# Computed values of elastic constant C44, shear modulus, mean nearest-neighbour distance and elastic constant C11: crystals of space group P4/mmm

This table contains calculated elastic constant C44, shear modulus, mean nearest-neighbour distance and elastic constant C11 for 12 crystals of space group P4/mmm. Method: SevenNet-l3i5. Program: SevenNet.

```
crystal     C44 (GPa)  shear modulus (GPa)  mean nearest-neighbour distance (Å)  C11 (GPa)
ScAlN2          169.2                  139                               2.1679      425.3
MgScHC           81.2                   87                               2.1330      238.2
Ba2HfVO6         85.7                   86                               2.1780      250.3
ScAlAs2          22.7                   30                               2.7013      125.6
NiMo            112.8                   57                               2.6067      345.0
Sr3Ti2NbO9       73.7                   84                               2.1403      298.3
ZnCdSn2O4        25.8                   29                               2.4127      170.8
ScAlP2           22.2                   33                               2.5885      150.2
BaTaPO2          46.2                   78                               2.3455      288.0
LaGa2BiO6        94.1                   85                               2.1111      274.7
ScVCu2           61.1                   41                               2.6637      150.3
TiAlBi2O6        60.6                   61                               2.0747      278.2
```

The elastic constant C11 is highest for ScAlN2 (425.3 GPa) and lowest for ScAlAs2 (125.6 GPa). The table shows a tendency for the elastic constant C11 to be higher in crystals whose elastic constant C44 is higher.

Against the trend, MgScHC, although its elastic constant C44 (81.2 GPa) is higher than that of BaTaPO2 (46.2 GPa), has an elastic constant C11 of 238.2 GPa, which is lower than the 288.0 GPa of BaTaPO2. The comparison of LaGa2BiO6 with Sr3Ti2NbO9 is also not in line with the tendency: LaGa2BiO6 has the higher elastic constant C44 of the two (94.1 GPa for LaGa2BiO6, 73.7 GPa for Sr3Ti2NbO9), and nevertheless its elastic constant C11 is lower (274.7 GPa for LaGa2BiO6, 298.3 GPa for Sr3Ti2NbO9). Although ScVCu2 and TiAlBi2O6 are close in elastic constant C44, at 61.1 GPa and 60.6 GPa, they differ clearly in elastic constant C11, at 150.3 GPa and 278.2 GPa. In ScAlN2 425.3 GPa, ScAlP2 150.2 GPa, ScAlAs2 125.6 GPa, only one element changes, and the elastic constant C11 decreases with each step down its group.